# Results for crystals that contain silicon: transverse speed of sound and elastic constant C11

In this table you will find 11 crystals that contain silicon. I computed their transverse speed of sound and elastic constant C11 with PET-MAD-S 1.6, running UPET 0.3.1.

```
crystal,transverse speed of sound (km/s),C11 (GPa)
TaSi4Ge4C (R3m),2.56,119
Si7Ge (I-42m),4.45,138
Si7Ge (P-43m),4.45,138
V2SiAs2S2 (P-6m2),2.89,147
TiVSi2 (R-3m),3.77,203
Hf3Si3N8 (R3),3.28,239
HfSiC2 (P6_3mc),3.12,280
NbSi2 (P6_222),5.07,341
MoSiC2 (R3m),4.51,384
TaV2Si3C6 (P3m1),4.65,386
Si6SnC7 (R3m),6.24,420
```

Where the transverse speed of sound is higher, the elastic constant C11 is mostly higher as well. I would point to Si7Ge (I-42m) and HfSiC2 as a case that goes against this. Although Si7Ge (I-42m) has the higher transverse speed of sound (4.45 km/s, compared with 3.12 km/s), its elastic constant C11 (138 GPa) is lower than that of HfSiC2 (280 GPa).

Calculations of this kind leave open whether each of these crystals can be made. A few exist only on paper.